For 11 crystals of space group P2_1, band gap, density and volume per atom were computed at the rVV10 level with the unnamed plane-wave code, as listed below. Unlike the other columns, mean atomic mass follows directly from the formula.

```
crystal      band gap (eV)  density (g/cm³)  mean atomic mass (u)  volume per atom (Å³)
Ge2Sn2Te3S3           0.31              4.7                    86                  30.2
Ge2Sn2TeS5            1.13              4.1                    67                  27.4
Pd2TeSeS2             0.00              5.9                    81                  22.7
GeSnF4                3.69              4.5                    45                  16.5
GePbF4                3.71              6.3                    59                  15.7
TeH6C8                1.89              2.2                    15                  11.6
H6SeC8                2.30              1.9                    12                  10.7
H3C8N2O2              1.29              1.7                    11                  10.6
H6C8S                 2.59              1.5                     9                  10.2
H6C8O                 2.68              1.4                     8                   9.5
H5C7                  2.69              1.3                     7                   9.4
```

Of all entries, Ge2Sn2Te3S3 reaches the largest volume per atom (30.2 Å³), while H5C7 has the smallest (9.4 Å³). A larger volume per atom tends to go with a higher mean atomic mass in this set. Compare Ge2Sn2TeS5 with Pd2TeSeS2: volume per atom 27.4 Å³ and 22.7 Å³, mean atomic mass 67 u and 81 u. Here the larger volume per atom comes with the lower mean atomic mass.